For 14 point defects in crystals that contain silicon, the table gives the substitution energy and change in volume per atom as PBEsol calculations in the unnamed code yield them.

```json
[
  {"crystal": "In2Si2O7", "crystal structure": "C2/m", "defect": "Ti-doped, cell of 44 atoms", "substitution energy (eV)": -2.7, "change in volume (%)": -1.13},
  {"crystal": "Ni4Si3Ge", "crystal structure": "R3", "defect": "Al-doped, cell of 32 atoms", "substitution energy (eV)": -1.3, "change in volume (%)": -0.61},
  {"crystal": "SiSnSe2S2", "crystal structure": "C2", "defect": "Ga-doped, +3% biaxial strain in the (001) plane, cell of 30 atoms", "substitution energy (eV)": 1.2, "change in volume (%)": -0.34},
  {"crystal": "Ta6AlSiC4", "crystal structure": "P-6m2", "defect": "O-doped, cell of 48 atoms", "substitution energy (eV)": -1.2, "change in volume (%)": 0.10},
  {"crystal": "HfSi2", "crystal structure": "Cmcm", "defect": "Sc-doped, cell of 30 atoms", "substitution energy (eV)": -0.1, "change in volume (%)": 0.17},
  {"crystal": "TiSiGe", "crystal structure": "Fdd2", "defect": "Al-doped, cell of 36 atoms", "substitution energy (eV)": 0.3, "change in volume (%)": 0.62},
  {"crystal": "PdPtSi2", "crystal structure": "P2_1/m", "defect": "In-doped, −3% biaxial strain in the (010) plane, cell of 32 atoms", "substitution energy (eV)": 0.7, "change in volume (%)": 1.24},
  {"crystal": "Pt2SiGe", "crystal structure": "Pm", "defect": "Sb-doped, cell of 32 atoms", "substitution energy (eV)": 1.0, "change in volume (%)": 1.76},
  {"crystal": "Si3GeO8", "crystal structure": "Cmmm", "defect": "F-doped, cell of 48 atoms", "substitution energy (eV)": 2.9, "change in volume (%)": 1.83},
  {"crystal": "Si5Sn3", "crystal structure": "P1", "defect": "Sb-doped, cell of 32 atoms", "substitution energy (eV)": 0.3, "change in volume (%)": 1.97},
  {"crystal": "Co3NiSi4", "crystal structure": "R3", "defect": "Au-doped, cell of 32 atoms", "substitution energy (eV)": 2.8, "change in volume (%)": 2.69},
  {"crystal": "SmMn2Si2", "crystal structure": "I4/mmm", "defect": "Sb-doped, cell of 25 atoms", "substitution energy (eV)": 0.8, "change in volume (%)": 2.74},
  {"crystal": "CoSi2", "crystal structure": "fluorite", "defect": "In-doped, cell of 24 atoms", "substitution energy (eV)": 2.2, "change in volume (%)": 3.38},
  {"crystal": "CoSi", "crystal structure": "P2_13", "defect": "Nb-doped, cell of 32 atoms", "substitution energy (eV)": 2.8, "change in volume (%)": 3.84}
]
```

- Ti-doped In2Si2O7 has the lowest substitution energy of the set and F-doped Si3GeO8 the highest, with −2.7 eV and 2.9 eV.
- On the whole, the change in volume per atom grows with the substitution energy: where the substitution energy is higher, the change in volume per atom is mostly larger too.
- Compare Ga-doped SiSnSe2S2 with Sb-doped Si5Sn3: the substitution energy of Ga-doped SiSnSe2S2, 1.2 eV, exceeds that of Sb-doped Si5Sn3, 0.3 eV, yet the change in volume per atom of Ga-doped SiSnSe2S2, −0.34 %, is smaller than the 1.97 % of Sb-doped Si5Sn3.
- Averaged over the 3 crystals that contain cobalt, the substitution energy comes to 2.6 eV, compared with 0.2 eV for the rest.